# Crystals that contain tellurium, effective electron mass, mean nearest-neighbour distance and density

For 6 crystals that contain tellurium I calculated the effective electron mass, mean nearest-neighbour distance and density with r2SCAN+D3(BJ)+SOC, using the unnamed code. The results are in the table below.

```json
[
  {"crystal": "In4TeSeS2", "structure": "P3m1", "electron mass (mₑ)": 0.1, "mean nearest-neighbour distance (Å)": 2.636, "density (g/cm³)": 5.16},
  {"crystal": "Al4TeSeS2", "structure": "P3m1", "electron mass (mₑ)": 0.7, "mean nearest-neighbour distance (Å)": 2.435, "density (g/cm³)": 3.18},
  {"crystal": "ScSiTe3", "structure": "P-31m", "electron mass (mₑ)": 0.5, "mean nearest-neighbour distance (Å)": 2.555, "density (g/cm³)": 4.97},
  {"crystal": "Ga4TeSeS2", "structure": "P3m1", "electron mass (mₑ)": 0.2, "mean nearest-neighbour distance (Å)": 2.428, "density (g/cm³)": 4.68},
  {"crystal": "Zn2TeSe", "structure": "I-42d", "electron mass (mₑ)": 0.1, "mean nearest-neighbour distance (Å)": 2.497, "density (g/cm³)": 5.58},
  {"crystal": "MgZnTeSe", "structure": "Cc", "electron mass (mₑ)": 0.2, "mean nearest-neighbour distance (Å)": 2.532, "density (g/cm³)": 4.53}
]
```

In the series Al4TeSeS2 0.7 mₑ, Ga4TeSeS2 0.2 mₑ, In4TeSeS2 0.1 mₑ, only one element changes, moving down its group, and the effective electron mass goes down every time. Sorting by density puts the crystals roughly, but not exactly, in order of falling effective electron mass. One exception is ScSiTe3: its density is higher than that of MgZnTeSe (4.97 g/cm³ against 4.53 g/cm³), yet its effective electron mass is larger (0.5 mₑ against 0.2 mₑ).